Below are 15 crystals that contain cadmium with their maximum zone-centre phonon frequency without LO shift and volume per atom, each calculated with MACE-MPA-0 using MACE.

| crystal | structure | max. phonon at Γ, no LO shift (cm⁻¹) | volume per atom (Å³) |
|---|---|---|---|
| Cd7Sn | P4/mmm | 107.0 | 23.581 |
| MnZnCd2Te4 | Cm | 171.9 | 34.077 |
| Mg10CdPb | P-62m | 223.4 | 23.154 |
| Cd2Hg2SeS3 | R3m | 263.9 | 27.666 |
| Zn4CdSeS4 | R3m | 313.8 | 22.061 |
| Mg3Cd3SeS5 | P3m1 | 360.9 | 25.434 |
| MgCd2Sn3O6 | P3m1 | 446.7 | 17.032 |
| MgCdHg4O6 | P3m1 | 529.8 | 17.280 |
| Zn4CdO5 | R3m | 549.3 | 13.246 |
| Mg2ZnCdO4 | Amm2 | 565.2 | 14.010 |
| Be2CdHgS4 | P3m1 | 587.0 | 20.096 |
| ZrCdO3 | R3c | 701.2 | 13.522 |
| CdSi2GeO7 | C2 | 993.3 | 11.277 |
| CdCuC2O6 | R-3 | 1322.7 | 10.816 |
| NaCdHBr2 | Pmmm | 1649.2 | 22.969 |

MnZnCd2Te4 has the largest volume per atom in the table (34.077 Å³), and CdCuC2O6 has the smallest (10.816 Å³). Crystals with a higher maximum zone-centre phonon frequency without LO shift mostly have a smaller volume per atom. Compare NaCdHBr2 and Zn4CdO5: the maximum zone-centre phonon frequency without LO shift is 1649.2 cm⁻¹ against 549.3 cm⁻¹, the volume per atom 22.969 Å³ against 13.246 Å³, so NaCdHBr2 combines a higher maximum zone-centre phonon frequency without LO shift with a volume per atom that is larger. Mean volume per atom: 13.883 Å³ for the 7 crystals that contain oxygen, 24.880 Å³ for the rest.

Some of these crystals exist only on paper, and calculations of this kind cannot show whether all of them can be made.